Calculated values (PET-OMat-S, UPET) of the distance to the site's neighbours and change in volume per atom for 8 point defects in crystals that contain nitrogen follow.

| crystal | crystal structure | defect | mean distance to neighbours (Å) | change in volume (%) |
|---|---|---|---|---|
| Ta2NbN3 | P-62c | 8.33% V | 2.15 | -0.9 |
| Al2GaN3 | P6_3mc | Ge-doped, cell of 48 atoms | 1.91 | 0.2 |
| Hf2SN2 | P-3m1 | 8.33% C | 2.13 | 0.8 |
| Ge2SiN4 | Pm | C-doped, cell of 28 atoms | 1.86 | 0.9 |
| ZrHfN2 | P-6m2 | 12.5% C | 2.29 | 1.0 |
| YSc5N6 | Pmmm | Pb-doped, cell of 24 atoms | 2.39 | 2.6 |
| Zr2HfN3 | I4/mmm | Pb-doped, cell of 30 atoms | 2.51 | 3.2 |
| YSc2InN4 | I-4m2 | Se-doped, cell of 32 atoms | 2.56 | 4.7 |

- The largest distance to the site's neighbours in the table belongs to Se-doped YSc2InN4 (2.56 Å), the smallest to C-doped Ge2SiN4 (1.86 Å).
- Crystals with a larger change in volume per atom mostly have a larger distance to the site's neighbours as well.
- An exception: C-doped Ge2SiN4, with change in volume per atom 0.9 %, has a distance to the site's neighbours of 1.86 Å, while Ta2NbN3 with 8.33% V, with change in volume per atom -0.9 %, has 2.15 Å. So C-doped Ge2SiN4 has the larger change in volume per atom, but its distance to the site's neighbours is smaller.